For this comparison I took 10 crystals that contain nickel and calculated their maximum atomic spin moment and formation energy with PBE, using VASP. The mean atomic mass in the table follows from the formula alone, not from any calculation.

\begin{tabular}{lrrr}
\hline
crystal & max. spin moment of an atom (μB) & formation energy (eV/atom) & mean atomic mass (u) \\
\hline
K4NiBi2 (C222\_1) & 0.81 & -0.168 & 90.4 \\
Y5Ni2Sb (I4/mcm) & 0.00 & -0.548 & 85.5 \\
La3Ga9Ni2 (Immm) & 0.00 & -0.561 & 83.0 \\
Fe2Ni5Ir (I4/mmm) & 2.89 & -0.071 & 74.7 \\
Fe2Ni2Mo (C2/m) & 2.33 & 0.059 & 65.0 \\
Ni2WSi3 (Pmc2\_1) & 0.00 & -0.398 & 64.2 \\
Y4ZrNi25 (Cmmm) & 0.41 & -0.321 & 63.8 \\
MnFe2Ni9 (Cmmm) & 3.35 & -0.103 & 57.9 \\
Y3Al7Ni2 (R-3m) & 0.00 & -0.585 & 47.7 \\
Al4CoNiCu2 (P4/mmm) & 0.54 & -0.433 & 44.1 \\
\hline
\end{tabular}

I see a general tendency for the formation energy to be higher when the maximum atomic spin moment is larger. It is a tendency, not a law. The rule does not hold for MnFe2Ni9 compared with Fe2Ni2Mo. Its maximum atomic spin moment is larger (3.35 μB versus 2.33 μB), but its formation energy is lower (-0.103 eV/atom versus 0.059 eV/atom). If I separate the 3 crystals that contain iron from the others, their mean maximum atomic spin moment comes to 2.86 μB, compared with 0.25 μB.